Calculations with PBE in SIESTA were carried out for 11 crystals of space group Cm that contain germanium. The resulting mean nearest-neighbour distance and density of states near the Fermi level are summarized in the table. Unlike the other quantities, the mean atomic mass was not calculated but derived from the formula.

```
crystal     mean nearest-neighbour distance (Å)  mean atomic mass (u)  DOS within 0.2 eV of the Fermi level (states/eV per atom)
Ta3Ge3SnC                                  2.33                   111                                                        0.4
W3Si5Ge                                    2.63                    85                                                        0.1
Ta3Si5Ge                                   2.70                    84                                                        0.3
W2MoSi5Ge                                  2.62                    75                                                        0.1
WMoSi3Ge                                   2.63                    73                                                        0.1
Si3GeSn2                                   2.49                    66                                                        0.1
Ti3Ge3SnC                                  2.29                    62                                                        0.7
Mo3Si5Ge                                   2.62                    56                                                        0.1
Si3Ge2SnC2                                 2.09                    47                                                        0.1
SiGe2C                                     2.09                    46                                                        0.2
Si2GeSnC2                                  2.04                    45                                                        0.1
```

The largest mean nearest-neighbour distance in the table is found for Ta3Si5Ge (2.70 Å), and the smallest mean nearest-neighbour distance for Si2GeSnC2 (2.04 Å). Crystals with a larger mean nearest-neighbour distance tend to have a higher mean atomic mass as well. The tendency does not hold for WMoSi3Ge and Ta3Ge3SnC. With a mean nearest-neighbour distance of 2.63 Å, WMoSi3Ge exceeds Ta3Ge3SnC (2.33 Å), but its mean atomic mass, 73 u, is lower than that of Ta3Ge3SnC, 111 u. Despite almost equal mean nearest-neighbour distances, 2.63 Å for W3Si5Ge and 2.62 Å for Mo3Si5Ge, the two differ markedly in mean atomic mass: 85 u against 56 u.